Change in volume per atom and distance to the site's neighbours in a set of point defects in crystals that contain lead

Here we have calculated the change in volume per atom and distance to the site's neighbours for 16 point defects in crystals that contain lead, using PBEsol as the method and the unnamed code as the program, and collected the results in a table.

\begin{tabular}{lrrrr}
\hline
crystal & crystal structure & defect & change in volume (\%) & mean distance to neighbours (Å) \\
\hline
SnPbTe2 & R-3m & I-doped, cell of 28 atoms & 0.9 & 3.352 \\
Sn3PbTe4 & Cmmm & Cl-doped, cell of 32 atoms & -0.4 & 3.159 \\
Sn3Pb3Te4Se2 & C2/m & 11.1\% In & -0.2 & 3.095 \\
PbSe & rock salt & 3.7\% Na & -1.0 & 3.044 \\
SnPb3Se4 & Pmn2\_1 & Sb-doped, cell of 32 atoms & -0.4 & 2.960 \\
CdPbTeS & R3m & 25\% As & -3.0 & 2.935 \\
Pb2SeS & R-3m & Bi-doped, cell of 28 atoms & -0.2 & 2.911 \\
Sn2Pb5Se3S4 & C2 & As-doped, cell of 28 atoms & 0.0 & 2.907 \\
PbSe2 & I4/mcm & Cl-doped, cell of 24 atoms & 0.0 & 2.888 \\
Pb7Se2S5 & P-1 & Bi-doped, cell of 28 atoms & -0.3 & 2.887 \\
Rh3Pb2S2 & R-3m & Sb-doped, cell of 28 atoms & -0.5 & 2.703 \\
CaPbH4 & Pmn2\_1 & Cd-doped, cell of 24 atoms & 2.2 & 2.460 \\
GePb2C & R3m & 14.3\% N & 0.5 & 2.400 \\
SnPb3O6 & R-3 & 8.33\% In & -1.0 & 2.184 \\
PbO2 & Pa-3 & Sn-doped, cell of 48 atoms & -1.0 & 2.096 \\
Pt2PbO4 & P-1 & Cu-doped, cell of 28 atoms & -1.1 & 1.922 \\
\hline
\end{tabular}

The distance to the site's neighbours and the change in volume per atom do not seem to follow each other in any clear way for the crystals listed. Reading down the column, we find that the change in volume per atom is largest for Cd-doped CaPbH4, at 2.2 %, and smallest for CdPbTeS with 25% As, at −3.0 %.